# Results for crystals that contain scandium: minimum direct gaps

The following table holds calculated minimum direct gaps for 15 crystals that contain scandium. The calculations used LDA and were run in GPAW 26.7.0. The structures entering these calculations are those obtained earlier by relaxation with PBE. The mean atomic mass is not a result of the calculations but follows directly from the formula.

| crystal | minimum direct gap (eV) | mean atomic mass (u) |
|---|---|---|
| ScGa3In4N8 (Pm) | 0.48 | 52 |
| YSc2Ga3N6 (Cm) | 0.90 | 39 |
| ScAlInN3 (I4mm) | 0.93 | 38 |
| YSc3In2N6 (Pmm2) | 1.04 | 45 |
| Sc2GaN3 (Immm) | 1.65 | 34 |
| ScAlGaN3 (Imm2) | 1.96 | 31 |
| ScNbO4 (Cmmm) | 2.10 | 34 |
| ScTa2AlO8 (Imm2) | 2.58 | 47 |
| Mg2ScTaO6 (Pmm2) | 2.72 | 37 |
| ScGaO3 (R3c) | 3.55 | 33 |
| ScGaSi2O7 (C2) | 3.86 | 26 |
| YScO3 (P2/m) | 3.89 | 36 |
| ScAl3O6 (Cm) | 4.21 | 22 |
| LaScSi2O7 (C2) | 4.66 | 32 |
| NaScF4 (R-3m) | 6.08 | 24 |

In most cases, where the mean atomic mass is higher, the minimum direct gap is smaller. YScO3 and ScAlGaN3 go against this tendency: YScO3 has the higher mean atomic mass of the two (36 u against 31 u), yet its minimum direct gap, 3.89 eV, is larger than that of ScAlGaN3, 1.96 eV. The comparison of ScTa2AlO8 with ScAlInN3 gives one more exception. The mean atomic mass is higher for ScTa2AlO8 (47 u) than for ScAlInN3 (38 u), whereas ScTa2AlO8's minimum direct gap of 2.58 eV is larger than the 0.93 eV found for ScAlInN3.